**Computed values of formation energy, lattice parameter a and band gap for crystals of space group P-62m that contain nitrogen**

We start with 7 crystals of space group P-62m that contain nitrogen. Their formation energy, lattice parameter a and band gap were calculated with r2SCAN+rVV10 in VASP 6.6.1, and the table shows the results.

```
crystal,formation energy (eV/atom),a (Å),band gap (eV)
GaB5N6,-1.107,4.54,4.007
AlBN2,-1.115,4.87,3.165
GaBN2,-0.694,4.93,2.754
InBN2,-0.243,5.25,1.292
BSbN2,0.363,5.40,0.000
ScBN2,-1.037,5.24,0.000
TaN,-1.443,5.20,0.000
```

At one end of the range is BSbN2, whose lattice parameter a is largest in the table at 5.40 Å, and at the other end is GaB5N6, whose lattice parameter a is smallest, at 4.54 Å. As a rule, though not without exceptions, the crystals whose lattice parameter a is larger have a smaller band gap. One exception is worth pointing out: InBN2 has a larger lattice parameter a than TaN (5.25 Å against 5.20 Å), but its band gap is larger, 1.292 eV compared with 0.000 eV. For AlBN2 4.87 Å, GaBN2 4.93 Å, InBN2 5.25 Å, where one element is replaced by the next one down the same group, the lattice parameter a goes up at each step.